# Crystals of space group Imm2 that contain germanium: volume per atom and density

CP2K 2026.2 calculations with PBE gave the volume per atom and density of the 12 crystals of space group Imm2 that contain germanium in the table. Mean atomic masses come from the chemical formulas, not from the calculations.

| crystal | volume per atom (Å³) | density (g/cm³) | mean atomic mass (u) |
|---|---|---|---|
| GeSb2Te2S2 | 31.882 | 4.728 | 91 |
| Ge7Sn3 | 27.646 | 5.193 | 86 |
| PtGe3Se2S2 | 20.085 | 6.563 | 79 |
| SiGe2Sn | 25.954 | 4.671 | 73 |
| Sr6SiGeO2 | 26.593 | 4.111 | 66 |
| TaSi2Ge2C | 18.082 | 6.036 | 66 |
| SiGe5 | 23.434 | 4.621 | 65 |
| MnGe3Se2S2 | 20.977 | 4.897 | 62 |
| SnGeSiC | 18.783 | 5.115 | 58 |
| Si2Ge2SnC | 19.891 | 4.621 | 55 |
| Si3Ge | 21.185 | 3.074 | 39 |
| Ge2N2O | 14.265 | 4.407 | 38 |

The largest volume per atom belongs to GeSb2Te2S2, at 31.882 Å³, and the smallest volume per atom to Ge2N2O, at 14.265 Å³. In this table, a larger volume per atom usually comes with a higher mean atomic mass.

The tendency fails for Si3Ge compared with TaSi2Ge2C. Its volume per atom is larger (21.185 Å³ against 18.082 Å³), but its mean atomic mass is lower (39 u against 66 u). SiGe5 is another exception: its volume per atom is larger than that of PtGe3Se2S2 (23.434 Å³ against 20.085 Å³), yet its mean atomic mass, 65 u, is lower than the 79 u of PtGe3Se2S2. Averaged over the 3 crystals that contain carbon, the volume per atom is 18.919 Å³, against 23.558 Å³ for the rest. With almost equal volumes per atom, 20.977 Å³ for MnGe3Se2S2 and 21.185 Å³ for Si3Ge, the two crystals still differ clearly in mean atomic mass: 62 u against 39 u.